This entry records elastic constant C12, Young's modulus and Poisson's ratio of 11 crystals that contain potassium. The values were calculated with PBE, using the unnamed code.

```
crystal,C12 (GPa),Young's modulus (GPa),Poisson's ratio
K3SI (R3),5,13.08,0.29
K2WCl6 (Fm-3m),10,14.99,0.30
KBa4P3O (I4/mcm),13,45.59,0.25
KTlSnF6 (P3m1),19,17.01,0.37
K2TaBiO6 (P4/mmm),37,215.05,0.18
KBiO2 (R-3m),45,93.54,0.27
KLaSn2O6 (P4/mmm),71,207.38,0.26
KLaHf2O6 (Fm-3m),77,234.47,0.26
KLaZr2O6 (Fm-3m),78,216.68,0.27
K2TaVO6 (P4/mmm),79,294.22,0.22
K2RuMoO6 (P4/mmm),109,264.28,0.24
```

The highest Young's modulus was found for K2TaVO6, at 294.22 GPa. The lowest Young's modulus was that of K3SI, at 13.08 GPa. On the whole, a higher elastic constant C12 went with a higher Young's modulus in this table. Against this tendency, KTlSnF6 had a higher elastic constant C12 than KBa4P3O (19 GPa and 13 GPa) but a lower Young's modulus (17.01 GPa and 45.59 GPa).